Calculations with LDA in CP2K 2026.2 gave the mean nearest-neighbour distance and density of states near the Fermi level of 8 crystals of space group Pmm2 shown in the table.

```
crystal    mean nearest-neighbour distance (Å)  DOS within 0.2 eV of the Fermi level (states/eV per atom)
Al3GaSb4                                 2.669                                                      0.573
Ni3Cu3Sn2                                2.540                                                      0.504
Ni3Cu3Si2                                2.432                                                      0.482
Cr2SeI2O                                 2.356                                                      0.450
CdGeI2O2                                 2.271                                                      0.236
Ga4As2PN                                 2.115                                                      0.186
MgInB2C2                                 1.895                                                      0.174
BSi2N                                    1.772                                                      0.172
```

Mean nearest-neighbour distance and density of states near the Fermi level rank the crystals identically. Density of states near the Fermi level ranges from 0.172 states/eV per atom for BSi2N to 0.573 states/eV per atom for Al3GaSb4.